The following table presents calculated values of the electron affinity, band gap and ionisation energy for 13 films with (10-10) faces. The calculations were performed in GPAW 26.7.0 with LDA. Prior to these calculations, the crystal structures were relaxed with PBE.

```
crystal         crystal structure             film  electron affinity (eV)  band gap (eV)  ionisation energy (eV)
NaS(10-10)                  P-62m           17.7 Å                   3.747           0.21                    3.95
GaSb(10-10)              wurtzite           15.2 Å                   4.387           0.31                    4.69
ZnS(10-10)                 P6_3mc           11.1 Å                   4.615           0.67                    5.29
Si(10-10)                     R-3  8.9 Å, H-capped                   4.063           0.74                    4.80
MgZnO2(10-10)                R-3m            5.3 Å                   4.344           0.92                    5.26
ZnO(10-10)               wurtzite            8.5 Å                   5.249           0.99                    6.24
GaP(10-10)               wurtzite           13.4 Å                   4.077           1.32                    5.39
GaN(10-10)               wurtzite            8.4 Å                   4.480           1.54                    6.02
CdTe(10-10)              wurtzite            4.0 Å                   4.053           1.58                    5.64
AlInS3(10-10)                 R-3            3.7 Å                   4.775           1.76                    6.53
MgZnSe2(10-10)             P6_3mc            3.6 Å                   3.838           2.42                    6.26
SiC(10-10)               wurtzite  5.4 Å, H-capped                   1.664           3.46                    5.12
BN(10-10)                wurtzite            6.6 Å                   1.708           4.33                    6.04
```

Of the crystals in the table, AlInS3(10-10) has the highest ionisation energy (6.53 eV) and NaS(10-10) the lowest (3.95 eV). The band gap and the ionisation energy tend to increase together: crystals with a larger band gap mostly show a higher ionisation energy. SiC(10-10) departs from this tendency: its band gap is larger than that of ZnO(10-10) (3.46 eV against 0.99 eV), yet its ionisation energy is lower (5.12 eV against 6.24 eV).